**Crystals of three elements: Fermi velocity and density of states near the Fermi level**

To get a feel for how such data can be read, we start from a table of 6 crystals of three elements. Their Fermi velocity and density of states near the Fermi level were calculated with LAK in VASP. The geometry of each crystal was taken from a previous relaxation, which used rev-vdW-DF2 as its method. We should keep in mind that the mean atomic mass is fixed by the formula and is therefore not a calculated result.

| crystal | mean Fermi velocity (×10⁵ m/s) | DOS within 0.2 eV of the Fermi level (states/eV per atom) | mean atomic mass (u) |
|---|---|---|---|
| SiPbSb2 (R3m) | 5.1 | 0.230 | 120 |
| B2TeC (P3m1) | 6.7 | 0.203 | 40 |
| SiPbBi2 (R3m) | 7.2 | 0.426 | 163 |
| B2AsN (P-3m1) | 9.6 | 0.225 | 28 |
| B2PN (P-3m1) | 10.4 | 0.265 | 17 |
| B2SbN (P-3m1) | 10.8 | 0.246 | 39 |

If we sort the table by Fermi velocity, B2SbN comes out on top with 10.8 ×10⁵ m/s, and SiPbSb2 sits at the bottom with 5.1 ×10⁵ m/s. In most cases, the crystal with the higher Fermi velocity of a pair is also the one whose mean atomic mass is lower, so one property tends to fall as the other rises. The comparison of SiPbBi2 with SiPbSb2 goes against the trend. Although SiPbBi2 has the higher Fermi velocity of the two, 7.2 ×10⁵ m/s rather than 5.1 ×10⁵ m/s, its mean atomic mass is higher: 163 u against 120 u. The mean Fermi velocity is 10.3 ×10⁵ m/s for the 3 crystals that contain nitrogen and 6.3 ×10⁵ m/s for the crystals that remain.